Below are band gaps for 11 crystals that contain selenium. These are calculated values, obtained with RPBE in GPAW. All structures had first been relaxed using r2SCAN. Mean atomic masses are given from the formula and are not calculation results. Measured band gaps are usually larger than those from RPBE.

| crystal | structure | mean atomic mass (u) | band gap (eV) |
|---|---|---|---|
| Ba2GeSe2S2 | P2_1/m | 81.3 | 2.0 |
| Ba4Ge2TeSe4S3 | Pm | 88.2 | 1.6 |
| GeSnSe4 | I-4 | 84.5 | 1.6 |
| ZrSnSe4 | I-4 | 87.6 | 1.0 |
| Cd4Te3Se | Pmm2 | 113.9 | 0.7 |
| HfSe2 | P2_1/c | 112.1 | 0.6 |
| MgHgSe2 | P6_3mc | 95.7 | 0.4 |
| Hf2Te3Se | Pm | 136.5 | 0.0 |
| ZnHgSe2 | P3m1 | 106.0 | 0.0 |
| MoSnSe4 | Imma | 88.4 | 0.0 |
| Sn2Te3Se | Pm | 116.5 | 0.0 |

In most cases, the crystal with the larger band gap has the lower mean atomic mass. Compare Cd4Te3Se with MoSnSe4. The band gap is 0.7 eV for Cd4Te3Se and 0.0 eV for MoSnSe4. The mean atomic mass is 113.9 u for Cd4Te3Se and 88.4 u for MoSnSe4, so Cd4Te3Se has the higher mean atomic mass despite its larger band gap. The 3 crystals that contain germanium have a mean band gap of 1.7 eV. The others have a mean of 0.3 eV.